**Calculated work function, density of states near the Fermi level and maximum atomic spin moment for films with (110) faces**

This table gathers calculated work function, density of states near the Fermi level and maximum atomic spin moment for 9 films with (110) faces. The calculations were done in SIESTA with LDA. Before these calculations, the structures were relaxed with a different method, PBE.

```
crystal        crystal structure   film  work function (eV)  DOS within 0.2 eV of the Fermi level (states/eV per atom)  max. spin moment of an atom (μB)
CoRh(110)                 P4/mmm  7.5 Å                4.99                                                       1.72                              1.79
MnFeNi2(110)              P4/mmm  5.6 Å                4.49                                                       0.95                              4.01
Fe3Co2Pt(110)             P4/mmm  7.8 Å                4.84                                                       0.92                              3.03
Fe2NiNO(110)                I4mm  4.0 Å                4.71                                                       0.91                              3.32
Al2CoNi(110)              P4/mmm  4.1 Å                4.78                                                       0.80                              0.00
MnNi2Sn(110)             Heusler  4.3 Å                4.47                                                       0.79                              3.90
Fe2CoPd(110)              P4/mmm  5.8 Å                4.84                                                       0.77                              3.02
MnAlAu2(110)             Heusler  4.5 Å                4.72                                                       0.52                              4.21
Al2CoPt(110)              P4/mmm  8.5 Å                4.97                                                       0.51                              0.00
```

Among the crystals that contain cobalt, 5 in all, the mean maximum atomic spin moment is 1.57 μB, while the remaining crystals average 3.86 μB. Crystals with a larger maximum atomic spin moment mostly have a smaller work function. The tendency does not hold everywhere. Compare MnAlAu2(110) and MnNi2Sn(110): the maximum atomic spin moment is 4.21 μB for MnAlAu2(110) and 3.90 μB for MnNi2Sn(110), while the work function is 4.72 eV for MnAlAu2(110) and 4.47 eV for MnNi2Sn(110), so the work function of MnAlAu2(110) is larger.